# Table of maximum zone-centre phonon frequency without LO shift and density: crystals that contain gallium

Below are maximum zone-centre phonon frequency without LO shift and density for 6 crystals that contain gallium. The values come from RPBE+D3 calculations run in GPAW 26.7.0.

| crystal | max. phonon at Γ, no LO shift (cm⁻¹) | density (g/cm³) |
|---|---|---|
| GaSb (zinc blende) | 216 | 5.379 |
| GaAs (wurtzite) | 263 | 5.081 |
| Li2LaGa (Heusler) | 308 | 4.388 |
| Ga2SeS (P-3m1) | 337 | 4.335 |
| GaInP2 (R3m) | 351 | 4.349 |
| GaAlAs2 (P-4m2) | 368 | 4.370 |

5.379 g/cm³ for GaSb is the highest density listed. The lowest is 4.335 g/cm³, for Ga2SeS. Mostly, the density is lower in crystals whose maximum zone-centre phonon frequency without LO shift is higher. GaAlAs2 and Ga2SeS go against this. GaAlAs2 has the higher maximum zone-centre phonon frequency without LO shift (368 cm⁻¹ against 337 cm⁻¹), yet its density is higher: 4.370 g/cm³ against 4.335 g/cm³.